# Formation energy, product of resistivity and mean free path and Drude plasma energy of crystals of two elements

Here you will find 6 crystals of two elements, each with its formation energy, product of resistivity and mean free path and Drude plasma energy as calculated in the unnamed code at the r2SCAN level.

```
crystal    structure  formation energy (eV/atom)  resistivity × mean free path (×10⁻¹⁶ Ω m²)  Drude plasma energy (eV)
TiNi3     Cu3Au type                     −0.4524                                      38.208                     2.546
NbAu3         P4/mmm                     −0.1289                                       9.554                     6.271
InCu2         P4/nmm                      0.0397                                       6.988                     9.409
NbW3      Cu3Au type                      0.5538                                       4.966                     7.419
ScSi            Cmcm                     −0.8898                                      15.076                     4.006
YPt2     cubic Laves                     −1.1867                                      17.961                     3.708
```

NbW3 has the highest formation energy in the table, at 0.5538 eV/atom, and YPt2 the lowest, at −1.1867 eV/atom. A larger product of resistivity and mean free path tends to come with a lower formation energy in this table. TiNi3 and ScSi go against this: TiNi3 has a product of resistivity and mean free path of 38.208 ×10⁻¹⁶ Ω m² and ScSi one of 15.076 ×10⁻¹⁶ Ω m², but the formation energy is −0.4524 eV/atom for TiNi3 and −0.8898 eV/atom for ScSi, so that of TiNi3 is higher.